### Computed values of mean nearest-neighbour distance and density for crystals of space group R3m

CP2K 2026.2 calculations with LDA provided the mean nearest-neighbour distance and density of the 8 crystals of space group R3m in the table. Unlike the other columns, the mean atomic mass is obtained directly from the formula and not from the calculations.

| crystal | mean nearest-neighbour distance (Å) | density (g/cm³) | mean atomic mass (u) |
|---|---|---|---|
| ZnCd2Hg2Te5 | 2.741 | 6.81 | 132.9 |
| GaBiSb2Te6 | 2.975 | 7.08 | 128.8 |
| GaInBiAs | 2.551 | 6.70 | 117.1 |
| Ge3SnTe4 | 2.840 | 6.42 | 105.9 |
| GePbAsP | 2.405 | 5.79 | 96.4 |
| In4AsP3 | 2.539 | 5.09 | 78.4 |
| ScCuAsCl | 2.421 | 4.29 | 54.7 |
| MgCuPCl | 2.362 | 3.48 | 38.6 |

GaBiSb2Te6 has the highest density in the table, 7.08 g/cm³. The lowest value, 3.48 g/cm³, belongs to MgCuPCl. The density and the mean atomic mass tend to increase together across the table. Contrary to this tendency, the mean atomic mass of GaBiSb2Te6 (128.8 u) is lower than that of ZnCd2Hg2Te5 (132.9 u), even though the density of GaBiSb2Te6 (7.08 g/cm³) is higher than that of ZnCd2Hg2Te5 (6.81 g/cm³). For ZnCd2Hg2Te5, the heavier atoms are more than offset by a larger volume per atom, 32.429 Å³ compared with 30.226 Å³ for GaBiSb2Te6, and ZnCd2Hg2Te5 is consequently less dense than GaBiSb2Te6. The 3 crystals that contain tellurium have a mean density of 6.77 g/cm³, the others a mean of 5.07 g/cm³.